## A computational survey of band gaps in crystals that contain zinc

Using Quantum ESPRESSO at the r2SCAN level, I obtained the band gaps for 10 crystals that contain zinc, as tabulated below. Before these calculations, I relaxed the crystal structures with a different method, PBEsol. Unlike the other columns, the mean atomic mass requires no calculation and is derived from the formula alone.

| crystal | structure | band gap (eV) | mean atomic mass (u) |
|---|---|---|---|
| ZnF2 | rutile | 4.556 | 34.5 |
| Zn5CdS6 | P3m1 | 2.183 | 52.6 |
| MgZn2O3 | P3m1 | 1.785 | 33.8 |
| ZnCd2HgS4 | P3m1 | 0.949 | 77.4 |
| ZnS | NiAs type | 0.933 | 48.7 |
| ZrZn2 | cubic Laves | 0.000 | 74.0 |
| Ti3TaZn2Si2 | Cmcm | 0.000 | 63.9 |
| Zn4Cu2AuPt | Pmmm | 0.000 | 97.6 |
| ZnAu3 | Cu3Au type | 0.000 | 164.1 |
| Zn4Ag2AuPt | Pmmm | 0.000 | 108.7 |

Across the table, the band gap and the mean atomic mass broadly move in opposite directions. Compare ZnCd2HgS4 and Ti3TaZn2Si2. The band gap of ZnCd2HgS4 is larger (0.949 eV against 0.000 eV), but its mean atomic mass is higher (77.4 u against 63.9 u), contrary to the tendency.